Table of minimum direct gaps for crystals of three elements

Calculations with PBE in SIESTA 5.4.2 gave the minimum direct gaps shown here. The table contains 11 crystals of three elements. The structures used here come from an earlier relaxation with r2SCAN. The mean atomic mass is not a result of the calculations. It follows from the formula.

```
crystal           mean atomic mass (u)  minimum direct gap (eV)
ScSbO4 (I-4)                     38.45                      3.8
Li3TaO4 (Pmn2_1)                 33.22                      5.6
CdPbSe2 (I4/mcm)                119.39                      0.2
Cs2SnCl6 (Fm-3m)                 66.36                      2.7
LaY3O6 (P3m1)                    50.16                      4.3
RbBSe3 (P2_1/c)                  66.64                      1.7
Rb2PdC2 (P-3m1)                  60.28                      1.7
SnSiO4 (Pnc2)                    35.13                      2.5
Cs2PtBr6 (Fm-3m)                104.48                      1.2
Cs2PbCl6 (Fm-3m)                 76.19                      1.3
Cs2GeCl6 (Fm-3m)                 61.24                      2.2
```

Crystals with a higher mean atomic mass mostly have a smaller minimum direct gap. This is a tendency, and exceptions occur. Cs2SnCl6 and Rb2PdC2 go against this tendency. Cs2SnCl6 has the higher mean atomic mass of the two (66.36 u against 60.28 u). Yet its minimum direct gap is larger (2.7 eV against 1.7 eV). The 4 crystals that contain oxygen have a mean minimum direct gap of 4.0 eV. The other crystals have a mean of 1.6 eV.